Crystals that contain oxygen: net spin moments per atom

Below you'll find 17 crystals that contain oxygen with their net spin moments per atom. These are calculated values. The method was HSE06, run in VASP 6.6.1. Before these calculations, the structures were relaxed with PBEsol. The mean atomic mass is simply taken from the composition.

```
crystal	structure	mean atomic mass (u)	net moment per atom (μB)
MnFeC2O6	R-3	23.1	0.900
Gd2O3	P-3m1	72.5	2.800
LaGdO3	P3m1	68.8	1.400
GdO	zinc blende	86.6	0.000
NdH3C3O6	R3m	21.5	0.231
VO2	Pnma	27.6	0.333
Fe2PO5	I4_1/amd	27.8	0.000
CdFe2O4	I4_1/amd	41.2	0.000
LaEuO3	P3m1	67.8	1.200
Ba2Sr2RhIrO8	Amm2	62.4	0.143
FePO4	Cmcm	25.1	0.833
Ba2CuWO6	Fm-3m	61.8	0.100
FeCO3	R-3c	23.2	0.800
V2MnCrO7	C2	29.2	0.818
DyNbO4	I4_1/amd	53.2	0.833
InFe3O6	R3	37.8	0.500
KCrAs2O7	C2	32.1	0.273
```

Sorting by net spin moment per atom doesn't bring the mean atomic mass into any clear order. Split the table by whether the crystals contain gadolinium. The 3 that do average 1.400 μB in net spin moment per atom, the others 0.497 μB.